This log entry collects the distance to the site's neighbours and density of states near the Fermi level of 8 point defects in crystals that contain silicon, calculated at the r2SCAN level in the unnamed code.

```
crystal     crystal structure                      defect  mean distance to neighbours (Å)  DOS within 0.4 eV of the Fermi level (states/eV per atom)
ThSi2                I4_1/amd                      10% La                            3.188                                                       0.62
Pt2Si                  I4/mmm                    6.25% Zn                            2.696                                                       0.30
BaSi2               CdI2 type                    5.56% Na                            3.253                                                       0.29
YNbBe2SiGe               P3m1                      25% Sb                            2.327                                                       0.26
HfTiSi4                  C2/m                    12.5% Al                            2.695                                                       0.23
Si2GeSn                 P-6m2  Bi-doped, cell of 32 atoms                            2.690                                                       0.15
Si5Sn3                    R3m  In-doped, cell of 32 atoms                            2.613                                                       0.10
Si3Ge2C                    Cm                     8.33% B                            2.080                                                       0.08
```

Range of distance to the site's neighbours: from 2.080 Å for Si3Ge2C with 8.33% B up to 3.253 Å for BaSi2 with 5.56% Na. There is a general tendency for a larger distance to the site's neighbours to come with a higher density of states near the Fermi level. Not every pair follows the tendency. The distance to the site's neighbours of Bi-doped Si2GeSn is larger than that of YNbBe2SiGe with 25% Sb (2.690 Å versus 2.327 Å), while its density of states near the Fermi level of 0.15 states/eV per atom is lower than the 0.26 states/eV per atom of YNbBe2SiGe with 25% Sb. The 3 crystals that contain germanium have a mean distance to the site's neighbours of 2.366 Å, against 2.889 Å for the rest.